The following table gathers 14 elemental crystals. For each of them, the density and mean nearest-neighbour distance were obtained by calculation with MACE-MPA-0 in MACE 0.3.16.

| crystal | density (g/cm³) | mean nearest-neighbour distance (Å) |
|---|---|---|
| Mg (Cmcm) | 1.774 | 3.1750 |
| Al (bcc) | 2.668 | 2.7941 |
| Sc (R-3m) | 3.057 | 3.2049 |
| Y (fcc) | 4.555 | 3.5788 |
| Ga (fcc) | 6.161 | 2.9842 |
| Sn (P4_32_12) | 6.204 | 2.9162 |
| Zn (fcc) | 7.222 | 2.7702 |
| Nb (Pm-3n) | 8.217 | 2.7362 |
| Bi (C2/m) | 9.961 | 3.0978 |
| Pd (R-3m) | 11.339 | 2.7978 |
| Ru (fcc) | 11.958 | 2.7075 |
| Rh (fcc) | 12.077 | 2.7149 |
| Ta (P4_2/mnm) | 16.105 | 2.7299 |
| W (Pm-3n) | 18.883 | 2.6032 |

A larger mean nearest-neighbour distance mostly goes together with a lower density in this table, although some crystals depart from this. Bi is an exception: its mean nearest-neighbour distance is larger than that of Al (3.0978 Å against 2.7941 Å), yet its density is higher, 9.961 g/cm³ against 2.668 g/cm³.

Another departure concerns Y and Mg. Although Y has the larger mean nearest-neighbour distance of the two, 3.5788 Å as opposed to 3.1750 Å, it shows the higher density: 4.555 g/cm³ against 1.774 g/cm³ for Mg. In mean nearest-neighbour distance, Al and Pd are almost alike, at 2.7941 Å and 2.7978 Å. In density they are not: Al has 2.668 g/cm³, Pd has 11.339 g/cm³. The mean nearest-neighbour distance spans a range from 2.6032 Å for W up to 3.5788 Å for Y.